Listed are 20 point defects in crystals that contain oxygen with their maximum atomic orbital moment and maximum atomic spin moment, as calculated in VASP with PBEsol+SOC. The structures used here came from an earlier relaxation with PBEsol.

| crystal | crystal structure | defect | max. orbital moment of an atom (μB) | max. spin moment of an atom (μB) |
|---|---|---|---|---|
| ZrO2 | P4_2/nmc | Zn-doped, cell of 24 atoms | 0.01 | 0.2 |
| Al2O3 | C2/m | Ge-doped, cell of 60 atoms | 0.00 | 0.3 |
| BaZrO3 | cubic perovskite | 4.17% P | 0.00 | 0.3 |
| La2TaNbO8 | C2 | As-doped, cell of 24 atoms | 0.03 | 0.3 |
| CaV2O6 | C2/m | Ti-doped, cell of 27 atoms | 0.00 | 0.4 |
| VO2 | P4_2/mnm | 25% Co | 0.01 | 0.4 |
| Y2O3 | Ia-3 | Pd-doped, cell of 40 atoms | 0.13 | 0.6 |
| BaNiO3 | P6_3mc | Co-doped, cell of 30 atoms | 0.40 | 0.6 |
| LaNbO4 | I4_1/a | 25% Ce | 0.60 | 0.9 |
| Zr2N2O | Immm | 25% V, +3% biaxial strain in the (100) plane | 0.02 | 0.9 |
| MoO3 | P2_1/c | Rh-doped, cell of 32 atoms | 0.02 | 1.1 |
| NiO | R-3m | Ca-doped, cell of 28 atoms | 0.13 | 1.3 |
| Mg2VO4 | spinel | Cl-doped, cell of 28 atoms | 0.05 | 1.6 |
| La2O3 | P-3m1 | V-doped, cell of 45 atoms | 0.00 | 1.7 |
| LaAlO3 | R-3c | V-doped, cell of 40 atoms | 0.03 | 1.8 |
| HfSiO4 | I4_1/amd | 25% Re | 0.11 | 2.1 |
| MgZnO2 | I-42d | Mn-doped, +0.75% biaxial strain in the (001) plane, cell of 32 atoms | 0.00 | 4.3 |
| SrTiO3 | I4/mcm | Gd-doped, cell of 40 atoms | 0.09 | 6.5 |
| BaTiO3 | R3m | Gd-doped, cell of 35 atoms | 0.01 | 6.7 |
| Bi2SeO2 | I4/mmm | Gd-doped, cell of 25 atoms | 0.03 | 6.7 |

In this set, maximum atomic spin moment and maximum atomic orbital moment appeared unrelated.